Listed here are 18 point defects in crystals that contain cobalt together with their density of states near the Fermi level and maximum atomic spin moment. The calculations used PBE as implemented in GPAW 26.7.0.

\begin{tabular}{lrrrr}
\hline
crystal & crystal structure & defect & DOS within 0.4 eV of the Fermi level (states/eV per atom) & max. spin moment of an atom (μB) \\
\hline
Ti3Co3Si2Ge & P-62m & Ge-on-Si antisite, cell of 27 atoms & 0.740 & 0.077 \\
NbCo2 & cubic Laves & Ti-doped, cell of 24 atoms & 1.569 & 0.335 \\
Al5CoAg2 & P-3m1 & Ge-doped, cell of 32 atoms & 0.436 & 0.680 \\
Co2Si & Pnma & In-doped, cell of 24 atoms & 1.031 & 0.720 \\
Co3S4 & Fd-3m & Ga-doped, cell of 28 atoms & 0.586 & 0.758 \\
FeCo3S8 & R-3 & Cl-doped, cell of 24 atoms & 0.479 & 0.842 \\
ScTiCo4 & F-43m & Co vacancy, cell of 23 atoms & 1.273 & 1.042 \\
Co2B & I4/mcm & 25\% Pd & 1.056 & 1.117 \\
LuYCo4 & F-43m & Co vacancy, cell of 23 atoms & 1.140 & 1.150 \\
Co2Ir & Immm & Ir vacancy, +4.5\% biaxial strain in the (010) plane, cell of 23 atoms & 1.542 & 1.668 \\
Co & fcc & 3.7\% Ru & 1.234 & 1.726 \\
CoCu & P-3m1 & 8.33\% Ag & 0.777 & 1.767 \\
AlCoIr2 & P-3m1 & Ni-doped, cell of 32 atoms & 0.842 & 1.792 \\
Co2Ni9Pt & P4/mmm & 11.1\% Cu & 1.425 & 1.808 \\
FeCoNi & I4mm & Ga-doped, cell of 27 atoms & 1.063 & 2.591 \\
Al3FeCo4 & Im-3m & Co-on-Al antisite, cell of 32 atoms & 0.575 & 2.665 \\
FeCo & CsCl type & 6.25\% Pd & 0.720 & 2.809 \\
Sr2Co2O5 & P4/mmm & 12.5\% Mn & 0.523 & 3.403 \\
\hline
\end{tabular}

No clear trend links density of states near the Fermi level to maximum atomic spin moment in this set. Split by whether they contain iron, the crystals differ in mean maximum atomic spin moment: 2.227 μB for those 4, 1.289 μB for the others.